## Computed band gap and ionisation energy of films with (010) faces that contain sulfur

This log entry collects the band gap and ionisation energy of 16 films with (010) faces that contain sulfur, calculated at the PBEsol level in the unnamed code.

```
crystal             crystal structure                   film  band gap (eV)  ionisation energy (eV)
Mg5Se2S3(010)                      Cm                  4.1 Å          3.323                    6.61
Mg2Zn4Te3S3(010)                   Cm                  6.2 Å          2.405                    5.82
BaSrZn2S2O2(010)                 Amm2                  9.6 Å          1.971                    4.69
ZnCd2Hg2S5(010)                    Cm                  4.1 Å          1.759                    5.79
Cd4Se3S(010)                       Cm                  8.5 Å          1.621                    5.89
SrSnS3(010)                      Pnma                  5.8 Å          1.585                    6.14
Ga2In2Te5S(010)                    Cm                  4.2 Å          1.460                    5.59
Bi2Sb2Te5S(010)                    Cm                  4.3 Å          1.258                    4.80
Sc2TeS2(010)                     Immm                 10.1 Å          1.141                    5.48
Mg2SnS3(010)                     Immm                  8.2 Å          1.052                    4.41
Li3AlGa2Se3S3(010)                 Cm                 16.5 Å          1.047                    5.41
Pb5Te2Se2S(010)                   R3m                  8.8 Å          0.986                    4.77
Ga10Hg5Se6S4(010)                   –  9 Å, S at the surface          0.922                    5.12
GeSn4Te2S3(010)                   R3m                  8.3 Å          0.792                    4.62
Ge3Sn3Te3SeS2(010)                 Cm                 18.6 Å          0.503                    4.60
Ga4CdBi4S(010)                    R3m                  6.6 Å          0.150                    4.37
```

Set side by side, ionisation energy and band gap mostly move in the same direction, a higher ionisation energy going with a larger band gap. Not every pair follows the tendency. The ionisation energy of Sc2TeS2(010) is higher than that of BaSrZn2S2O2(010) (5.48 eV versus 4.69 eV), while its band gap of 1.141 eV is smaller than the 1.971 eV of BaSrZn2S2O2(010). Also off the trend are Ga10Hg5Se6S4(010) and Mg2SnS3(010). The ionisation energy of Ga10Hg5Se6S4(010) is higher (5.12 eV against 4.41 eV), while its band gap is smaller than that of Mg2SnS3(010) (0.922 eV against 1.052 eV). At the top of the range sits Mg5Se2S3(010), with an ionisation energy of 6.61 eV. Ga4CdBi4S(010) is at the bottom with 4.37 eV.